This table covers 11 crystals of two elements. For each it gives mean nearest-neighbour distance and density, as calculated with r2SCAN using VASP 6.6.1.

```
crystal  structure  mean nearest-neighbour distance (Å)  density (g/cm³)
ZnP2        P2_1/c                                 2.24             3.60
Cu2Se        Pn-3m                                 2.24             4.92
FeSi2     fluorite                                 2.31             4.88
Ti5S4         I4/m                                 2.48             4.12
ZrAs      P6_3/mmc                                 2.71             6.73
NbW2          Fmmm                                 2.72            15.52
InCu       WC type                                 2.75             8.42
Ag2Te       P2_1/c                                 2.86             8.25
TlAs2       P6/mmm                                 2.99             8.49
ScTa         P-3m1                                 3.02             9.07
MgPb          Pmma                                 3.21             7.52
```

At 15.52 g/cm³, the density of NbW2 is the highest here. The density of ZnP2, 3.60 g/cm³, is the lowest. Where the mean nearest-neighbour distance is larger, the density is mostly higher as well. An exception is MgPb. It has a larger mean nearest-neighbour distance than NbW2 (3.21 Å and 2.72 Å), yet a lower density (7.52 g/cm³ and 15.52 g/cm³). Compare ZrAs and NbW2. Their mean nearest-neighbour distance is almost equal (2.71 Å and 2.72 Å), but their density is not (6.73 g/cm³ and 15.52 g/cm³).